The table below lists the density of states near the Fermi level and net spin moment per atom of 8 crystals that contain cobalt, all calculated with SCAN in VASP. The crystal structures were relaxed beforehand with r2SCAN, not with the method used for these values.

| crystal | structure | DOS within 0.2 eV of the Fermi level (states/eV per atom) | net moment per atom (μB) |
|---|---|---|---|
| HfCoIrSi2 | Cmme | 0.339 | 0.09 |
| V2CoNi2Si4 | P3m1 | 0.420 | 0.16 |
| CrCo2Ge | Heusler | 0.448 | 1.00 |
| InFeCo2 | Heusler | 0.762 | 1.38 |
| ZnFeCo2 | Heusler | 0.927 | 1.39 |
| CoCu3 | P6_3/mmc | 0.973 | 0.42 |
| HfCoPtSi2 | Cmme | 0.362 | 0.18 |
| CoNi3 | P6_3/mmc | 1.203 | 1.02 |

The highest density of states near the Fermi level in the table belongs to CoNi3 (1.203 states/eV per atom). The lowest belongs to HfCoIrSi2 (0.339 states/eV per atom). Density of states near the Fermi level and net spin moment per atom broadly move in the same direction in this set: a higher density of states near the Fermi level tends to come with a larger net spin moment per atom.

CoCu3 and InFeCo2 go against the trend. The density of states near the Fermi level is higher for CoCu3 (0.973 states/eV per atom versus 0.762 states/eV per atom), but the net spin moment per atom of CoCu3 (0.42 μB) is smaller than that of InFeCo2 (1.38 μB). CoNi3 and ZnFeCo2 are also an exception. The density of states near the Fermi level of CoNi3 (1.203 states/eV per atom) is higher than that of ZnFeCo2 (0.927 states/eV per atom), and still the net spin moment per atom of CoNi3 (1.02 μB) is smaller than the 1.39 μB of ZnFeCo2. The mean density of states near the Fermi level is 0.374 states/eV per atom for the 3 crystals that contain silicon and 0.863 states/eV per atom for all the others.

These numbers do not show which of the crystals can be made. Some of them have so far only been described on paper.